Crystals of space group P6_3/mmc that contain arsenic: lattice parameter a and density

We ran LDA calculations in GPAW for 8 crystals of space group P6_3/mmc that contain arsenic. The table shows the resulting lattice parameter a and density. The column for mean atomic mass comes from the formula alone.

| crystal | a (Å) | mean atomic mass (u) | density (g/cm³) |
|---|---|---|---|
| Li3As | 4.28 | 24 | 2.62 |
| Na3As | 4.95 | 36 | 2.56 |
| ZrAs | 3.75 | 83 | 7.11 |
| SrAgAs | 4.44 | 90 | 6.44 |
| BaAuAs | 4.49 | 136 | 8.70 |
| BaLiAs | 4.55 | 73 | 4.72 |
| BaAgAs | 4.52 | 107 | 6.82 |
| BAs | 3.34 | 43 | 4.06 |

The lattice parameter a ranges from 3.34 Å for BAs to 4.95 Å for Na3As. We see no clear pattern between lattice parameter a and density in this set. The lattice parameter a of BaAuAs (4.49 Å) is close to that of BaLiAs (4.55 Å). The density, however, is 8.70 g/cm³ for BaAuAs and 4.72 g/cm³ for BaLiAs. Expect LDA volumes to be slightly smaller than measured values. That makes the densities slightly too high.